### Table of density, formation energy and mean nearest-neighbour distance for crystals that contain nitrogen

For each of 11 crystals that contain nitrogen, the file records the density, formation energy and mean nearest-neighbour distance as calculated with PBEsol using VASP.

| crystal | density (g/cm³) | formation energy (eV/atom) | mean nearest-neighbour distance (Å) |
|---|---|---|---|
| Sc6Al3Ga2BN12 (P31m) | 3.86 | -1.318 | 1.8942 |
| Al2InSbN2 (Imm2) | 5.34 | -0.624 | 2.1416 |
| Ti2SnN2O (I4mm) | 5.64 | -1.351 | 2.0608 |
| AlGaIn2N4 (Cmmm) | 7.14 | -0.150 | 2.0863 |
| Zr3Si3N8 (R-3m) | 5.14 | -1.142 | 1.9703 |
| Al3Ga2InP5N (Cm) | 3.64 | -0.426 | 2.2261 |
| WMoN2 (C2/m) | 12.93 | -0.527 | 2.1578 |
| KNbNCl (P-6m2) | 4.63 | -0.601 | 2.4508 |
| ZrHf2MoN4 (P-6m2) | 10.95 | -1.296 | 2.2360 |
| YSc4AlIn2N8 (C2/m) | 5.68 | -1.309 | 2.2236 |
| Y2ScAlN4 (C2/m) | 5.26 | -1.637 | 2.2409 |

Within this table, formation energy and density show no clear relationship. The 6 crystals that contain aluminium have a mean density of 5.15 g/cm³. For the remaining entries the mean is 7.86 g/cm³.